Bulk modulus and density of crystals that contain platinum

Let's look at 14 crystals that contain platinum. We use UPET with PET-MAD-S 1.6 to calculate their bulk modulus and density, and the table sums them up. We work out the mean atomic mass from the formula, so it isn't a result of the calculations.

| crystal | bulk modulus (GPa) | density (g/cm³) | mean atomic mass (u) |
|---|---|---|---|
| Pt2WMo (Pm) | 273.35 | 18.2 | 167.5 |
| PtRu9 (P-6m2) | 265.57 | 13.4 | 110.5 |
| NbPtRu2 (P4/mmm) | 250.44 | 13.8 | 122.5 |
| TaPtMo2 (P4_2/mmc) | 214.83 | 14.7 | 142.0 |
| PtIrSi2 (P2_1/m) | 174.99 | 12.5 | 110.9 |
| Au2PdPt (P2/m) | 163.09 | 17.7 | 173.9 |
| Al6CuPt2 (P-3m1) | 114.14 | 6.7 | 68.4 |
| AuPt3Sn2Bi2 (P3m1) | 95.61 | 13.3 | 179.7 |
| Pt2SiSn (Pmc2_1) | 85.39 | 12.5 | 134.2 |
| PtSnS4 (Imma) | 47.24 | 5.5 | 73.7 |
| Hf3PtS8 (R-3m) | 46.41 | 6.1 | 82.3 |
| PtSnSe4 (Imma) | 39.98 | 6.8 | 104.9 |
| Pt2TeSe2S (Cm) | 38.91 | 8.7 | 118.0 |
| Rb2PtI6 (Fm-3m) | 10.90 | 5.1 | 125.3 |

The bulk modulus runs from 10.90 GPa for Rb2PtI6 up to 273.35 GPa for Pt2WMo. If we compare any two crystals, the one with the higher density most often has the higher bulk modulus as well.

Au2PdPt breaks this: its density is 17.7 g/cm³ against 13.4 g/cm³ for PtRu9, so it has the higher density, yet its bulk modulus of 163.09 GPa is lower than the 265.57 GPa of PtRu9. If we split the table, the 3 crystals that contain sulfur average 44.19 GPa in bulk modulus, while the rest average 153.48 GPa. For PtRu9 we find a density of 13.4 g/cm³ and a bulk modulus of 265.57 GPa. For AuPt3Sn2Bi2 the density is about the same, 13.3 g/cm³, but the bulk modulus is clearly different, 95.61 GPa.